The values in this table were calculated, not taken from elsewhere: density and lattice parameter a for 14 crystals with the fcc structure, from PET-OMAD-S runs in UPET.

| crystal | density (g/cm³) | a (Å) |
|---|---|---|
| Sr | 2.8 | 5.92 |
| Cu | 9.3 | 3.56 |
| Nb | 8.5 | 4.17 |
| Ir | 22.7 | 3.83 |
| Ta | 16.5 | 4.17 |
| Na | 1.0 | 5.26 |
| Re | 21.2 | 3.88 |
| La | 6.8 | 5.13 |
| Li | 0.6 | 4.32 |
| W | 19.1 | 4.00 |
| Sb | 7.7 | 4.71 |
| Bi | 11.5 | 4.94 |
| Tl | 11.9 | 4.85 |
| Ba | 3.9 | 6.17 |

There was a general tendency for a larger lattice parameter a to go with a lower density. This did not hold for La compared with Li. With a larger lattice parameter a of 5.13 Å against 4.32 Å, La still had a higher density, 6.8 g/cm³ against 0.6 g/cm³. In terms of density, Ir was at the top with 22.7 g/cm³ and Li at the bottom with 0.6 g/cm³.